The maximum zone-centre phonon frequency without LO shift, mean nearest-neighbour distance and formation energy of 19 crystals that contain indium are given in the table below. None of these values is measured: each was calculated with MACE-MPA-0 in MACE 0.3.16.

| crystal | structure | max. phonon at Γ, no LO shift (cm⁻¹) | mean nearest-neighbour distance (Å) | formation energy (eV/atom) |
|---|---|---|---|---|
| InC | P6_3/mmc | 300.36 | 2.2620 | 1.41 |
| In2Fe4Co | R-3m | 227.49 | 2.5259 | 0.15 |
| In2Cu3Au | P-6m2 | 180.23 | 2.6329 | 0.08 |
| InTlBi2 | P4/mmm | 77.06 | 3.3151 | 0.03 |
| Ga4In4As5N3 | P3m1 | 658.46 | 2.2962 | -0.04 |
| GaInBiAs | Cm | 209.33 | 2.6376 | -0.09 |
| GaInSbP | P222_1 | 300.91 | 2.5491 | -0.18 |
| InCuPd | P3m1 | 182.64 | 2.6621 | -0.22 |
| Mn2InCuTe4 | I-42m | 173.48 | 2.6903 | -0.24 |
| Ga2In3As2P3 | R3m | 334.62 | 2.5350 | -0.26 |
| GaIn3As4 | Cm | 220.76 | 2.5934 | -0.26 |
| InCuPt2 | P4/mmm | 177.46 | 2.7895 | -0.37 |
| Al3InPd2 | Fmm2 | 264.56 | 2.6487 | -0.49 |
| V4InAuSe8 | F-43m | 255.12 | 2.5504 | -0.58 |
| Na3InS2 | Pmmm | 306.67 | 2.7070 | -0.63 |
| Cs2InAuBr6 | I4/mmm | 208.31 | 2.8792 | -1.23 |
| Cs2InAgBr6 | Fm-3m | 160.44 | 3.0030 | -1.32 |
| YSc4InN6 | P4mm | 600.95 | 2.2428 | -1.51 |
| ZnIn2SnO6 | R3 | 594.93 | 2.0772 | -1.69 |

Looking at the mean nearest-neighbour distance, the two ends of the range are InTlBi2 at 3.3151 Å and ZnIn2SnO6 at 2.0772 Å. Broadly speaking, the maximum zone-centre phonon frequency without LO shift falls as the mean nearest-neighbour distance rises, though there are some exceptions.

Na3InS2 and GaIn3As4 are a case where the tendency fails, since Na3InS2 has the larger mean nearest-neighbour distance (2.7070 Å compared with 2.5934 Å) but a maximum zone-centre phonon frequency without LO shift that is higher (306.67 cm⁻¹ compared with 220.76 cm⁻¹). Another case that does not fit is Ga2In3As2P3 against InC. Although Ga2In3As2P3 has the larger mean nearest-neighbour distance, at 2.5350 Å rather than 2.2620 Å, its maximum zone-centre phonon frequency without LO shift of 334.62 cm⁻¹ is higher than the 300.36 cm⁻¹ calculated for InC. Although the mean nearest-neighbour distance of InC (2.2620 Å) is very close to that of Ga4In4As5N3 (2.2962 Å), the maximum zone-centre phonon frequency without LO shift is quite different: 300.36 cm⁻¹ against 658.46 cm⁻¹.